Table 1 lists the electron affinity, band gap and ionisation energy of 13 films that contain oxygen, calculated at the PBEsol level with CP2K 2026.2. Each structure had been relaxed with r2SCAN before the present calculations.

| crystal | crystal structure | film | electron affinity (eV) | band gap (eV) | ionisation energy (eV) |
|---|---|---|---|---|---|
| NbVO5(010) | Cm | 9.2 Å | 5.2 | 1.7 | 6.87 |
| Nb2O5(010) | Pmmn | 12.9 Å | 4.6 | 1.3 | 5.89 |
| AlInCu2O4(10-10) | P-3m1 | 5.3 Å | 4.5 | 0.5 | 5.00 |
| Bi2TeO2(101) | I4/mmm | 11.4 Å | 3.4 | 0.6 | 3.99 |
| BaMgC2O6(11-20) | R-3m | 10.1 Å | 2.8 | 3.8 | 6.64 |
| ZnSi2SnO6(001) | C2/c | 5.1 Å | 2.8 | 4.0 | 6.81 |
| LaAlO3(11-20) | R-3c | 8.0 Å | 2.5 | 3.7 | 6.21 |
| Sc2HfGeO7(010) | Cm | 4.4 Å | 2.4 | 3.3 | 5.72 |
| LaCuSeO(100) | P4/nmm | 6.0 Å | 2.3 | 1.0 | 3.26 |
| BaSrCa2Sb2O(100) | I4mm | 9.6 Å | 2.0 | 0.5 | 2.53 |
| Sr2ZrTiO6(100) | I4/m | 5.6 Å | 1.9 | 3.6 | 5.50 |
| HfO2(001) | rutile | 8.0 Å | 1.9 | 3.3 | 5.23 |
| BaSrO2(11-20) | P-6m2 | 3.6 Å | 0.8 | 1.1 | 1.98 |

Crystals with a higher ionisation energy tend to have a larger band gap as well. Exceptions do occur. AlInCu2O4(10-10) has a higher ionisation energy than BaSrO2(11-20) (5.00 eV against 1.98 eV), yet its band gap is smaller (0.5 eV against 1.1 eV). Although their ionisation energies are almost equal, 6.87 eV for NbVO5(010) and 6.81 eV for ZnSi2SnO6(001), the band gaps differ markedly: 1.7 eV against 4.0 eV.